Worked example: band gaps for crystals that contain selenium

This exercise uses calculated data for 10 crystals that contain selenium. The table gives band gaps, obtained with HSE06 in PySCF. The crystal structures were relaxed beforehand with r2SCAN. One column is not a calculated result. The mean atomic mass follows from the formula of each crystal.

```
crystal,structure,mean atomic mass (u),band gap (eV)
Ca3ZnSe4,Pm-3m,62.7,0.0
Sn3PbSe4,Pm-3m,109.9,0.0
CdHgTeSe,Pmm2,129.9,0.2
SnPb3Se4,Cmmm,132.0,0.4
ZnHgSe2,P6_3mc,106.0,0.4
TlSe,I4/mcm,141.7,0.7
HfSnTe2Se2,C2,118.4,1.0
Cd2PbTe2Se,Imm2,127.7,1.4
CdPbSe2,P6_3mc,119.4,1.6
CaSe,rock salt,59.5,3.1
```

Does the band gap follow the mean atomic mass? For these crystals, no clear pattern emerges.